## Comparing volume per atom and minimum direct gap in crystals that contain oxygen

Each row of the table is one of 7 crystals that contain oxygen, and the columns give the volume per atom and minimum direct gap. These numbers were not measured but calculated, with RPBE in Quantum ESPRESSO.

| crystal | structure | volume per atom (Å³) | minimum direct gap (eV) |
|---|---|---|---|
| NaLuO2 | I4_1/amd | 13.12 | 4.373 |
| ZrSiO4 | I-4m2 | 11.85 | 3.516 |
| ZrHfO4 | I-4m2 | 14.70 | 4.292 |
| In2CdO4 | spinel | 14.78 | 1.036 |
| LuTaO4 | P-4m2 | 11.46 | 2.940 |
| SrHfO3 | cubic perovskite | 14.49 | 4.185 |
| GeSnO4 | I-4m2 | 12.82 | 1.526 |

In this table, the volume per atom and the minimum direct gap do not seem to be related in any clear way. The minimum direct gap spans a range from 1.036 eV for In2CdO4 up to 4.373 eV for NaLuO2. These are the smallest and largest values in the table.